Young's modulus and elastic constant C12 for a set of crystals of four elements

The following values of Young's modulus and elastic constant C12 were computed for 10 crystals of four elements. All calculations were performed with LDA in GPAW. Calculations of this kind do not show whether all of these crystals can be made, and some of them exist only on paper.

```
crystal	structure	Young's modulus (GPa)	C12 (GPa)
Ca2ZrPbO6	P4/mmm	188.3	151.58
BaTaNO2	P4/mmm	346.6	116.19
Ca2NbAlO6	Fm-3m	289.9	115.02
Sr2ZrSnO6	Fm-3m	248.4	91.68
LiZrSiP	P4/nmm	215.8	73.21
ZnHgSeS	P3m1	57.7	48.80
NaAlSeS	R3m	98.0	40.54
AlGaIn2Sb4	P-42m	67.7	39.30
CrAgTeSe	R3m	63.6	38.48
CsMg4As2P	P4/mmm	56.7	17.29
```

On the whole, a higher elastic constant C12 is accompanied by a higher Young's modulus, though some exceptions occur. An exception to this is found in Ca2ZrPbO6 and Ca2NbAlO6. The elastic constant C12 of Ca2ZrPbO6 is higher (151.58 GPa against 115.02 GPa), yet its Young's modulus is lower, at 188.3 GPa compared with 289.9 GPa. A second departure from the trend is seen for ZnHgSeS and AlGaIn2Sb4. Here the higher elastic constant C12 is held by ZnHgSeS, at 48.80 GPa as opposed to 39.30 GPa, whereas its Young's modulus of 57.7 GPa is lower than the value of 67.7 GPa calculated for AlGaIn2Sb4.